Density of states near the Fermi level and work function, films with (10-10) faces

Entries: 6 films with (10-10) faces. For each, density of states near the Fermi level and work function as calculated with HSE06 (unnamed code). Input structures: relaxed with r2SCAN.

```json
[
  {"crystal": "Zn2Al7(10-10)", "crystal structure": "P-31m", "film": "12.7 Å", "DOS within 0.2 eV of the Fermi level (states/eV per atom)": 0.4, "work function (eV)": 4.128},
  {"crystal": "Ti3Al2Mo(10-10)", "crystal structure": "P-3m1", "film": "11.6 Å", "DOS within 0.2 eV of the Fermi level (states/eV per atom)": 0.4, "work function (eV)": 4.007},
  {"crystal": "ZrO(10-10)", "crystal structure": "P-62m", "film": "12.1 Å", "DOS within 0.2 eV of the Fermi level (states/eV per atom)": 0.3, "work function (eV)": 3.670},
  {"crystal": "Mo2C(10-10)", "crystal structure": "P-31m", "film": "9.0 Å", "DOS within 0.2 eV of the Fermi level (states/eV per atom)": 0.6, "work function (eV)": 4.557},
  {"crystal": "AuPd2Te6(10-10)", "crystal structure": "P-31m", "film": "12.3 Å", "DOS within 0.2 eV of the Fermi level (states/eV per atom)": 0.4, "work function (eV)": 5.014},
  {"crystal": "MgSc2N(10-10)", "crystal structure": "P6_3/mmc", "film": "11.1 Å", "DOS within 0.2 eV of the Fermi level (states/eV per atom)": 0.6, "work function (eV)": 3.008}
]
```

The largest work function belongs to AuPd2Te6(10-10) (5.014 eV) and the smallest to MgSc2N(10-10) (3.008 eV). Checked work function against density of states near the Fermi level: no clear connection in these data.